This page collects calculated bulk modulus, mean nearest-neighbour distance, transverse speed of sound and shear modulus for 9 crystals that contain lutetium. The calculations used PBEsol as implemented in VASP.

```
crystal                    bulk modulus (GPa)  mean nearest-neighbour distance (Å)  transverse speed of sound (km/s)  shear modulus (GPa)
Rb2LuYMg8Sb8 (C2/m)                      41.5                                2.907                              2.36                 25.7
Li2LuBiS4 (C2/m)                         49.6                                2.672                              2.34                 30.1
Lu2C (R-3m)                              74.0                                2.383                              2.00                 39.9
LuNi2Sn (Heusler)                       134.2                                2.733                              2.09                 47.6
Lu2O3 (P-4m2)                           124.4                                2.211                              2.32                 48.8
LuY3Ni4Sb4 (P-43m)                      102.6                                2.700                              2.83                 63.3
LuCuO3 (cubic perovskite)               207.0                                2.013                              3.03                 85.2
Lu2Hf2O7 (Fd-3m)                        187.9                                2.095                              3.20                103.3
Lu2ZrB6 (R-3m)                          208.1                                2.075                              4.85                207.3
```

Across the table the mean nearest-neighbour distance ranges from 2.013 Å for LuCuO3 to 2.907 Å for Rb2LuYMg8Sb8. The mean nearest-neighbour distance and the shear modulus tend to move in opposite directions: where the mean nearest-neighbour distance is larger, the shear modulus is usually lower.

LuNi2Sn goes against this tendency. Its mean nearest-neighbour distance is larger than that of Li2LuBiS4 (2.733 Å against 2.672 Å), yet its shear modulus is higher (47.6 GPa against 30.1 GPa). The same happens for LuY3Ni4Sb4 compared with Lu2C. With 2.700 Å against 2.383 Å, LuY3Ni4Sb4 has the larger mean nearest-neighbour distance of the two, while its shear modulus (63.3 GPa) is higher than that of Lu2C (39.9 GPa). Similar mean nearest-neighbour distances do not imply similar shear moduli: Lu2Hf2O7 and Lu2ZrB6 have mean nearest-neighbour distances of 2.095 Å and 2.075 Å but shear moduli of 103.3 GPa and 207.3 GPa.